Table of elastic constant C13, Young's modulus, refractive index and Poisson's ratio for crystals that contain scandium

We calculated the elastic constant C13, Young's modulus, refractive index and Poisson's ratio of 9 crystals that contain scandium with PBEsol, using VASP 6.6.1. The results are listed below.

| crystal | structure | C13 (GPa) | Young's modulus (GPa) | long-wavelength refractive index | Poisson's ratio |
|---|---|---|---|---|---|
| ScCuS2 | P3m1 | 62.4 | 106.88 | 3.316 | 0.32 |
| Sc2CuAgS4 | I-42m | 64.7 | 28.18 | 2.787 | 0.44 |
| ScAlGaBiO6 | R3 | 85.3 | 201.32 | 2.329 | 0.29 |
| Y2ScInN4 | R-3m | 95.0 | 271.46 | 3.143 | 0.25 |
| YScN2 | P3m1 | 96.9 | 136.34 | 2.690 | 0.34 |
| Sc3Ga2InN6 | P3m1 | 104.9 | 286.01 | 3.094 | 0.28 |
| ScGa2InO6 | P3m1 | 105.6 | 153.34 | 2.159 | 0.36 |
| Sc2AlInN4 | P-4m2 | 137.3 | 130.26 | 2.549 | 0.36 |
| ScAl2GaN4 | I-4 | 152.3 | 204.22 | 2.388 | 0.31 |

Sc2CuAgS4 has the highest Poisson's ratio in the table, 0.44, and Y2ScInN4 has the lowest Poisson's ratio, 0.25. There is a tendency for the Young's modulus to be lower when the Poisson's ratio is higher. The tendency does not hold for ScGa2InO6 and ScCuS2. Although ScGa2InO6 has a higher Poisson's ratio (0.36 against 0.32), its Young's modulus of 153.34 GPa is higher than the 106.88 GPa of ScCuS2.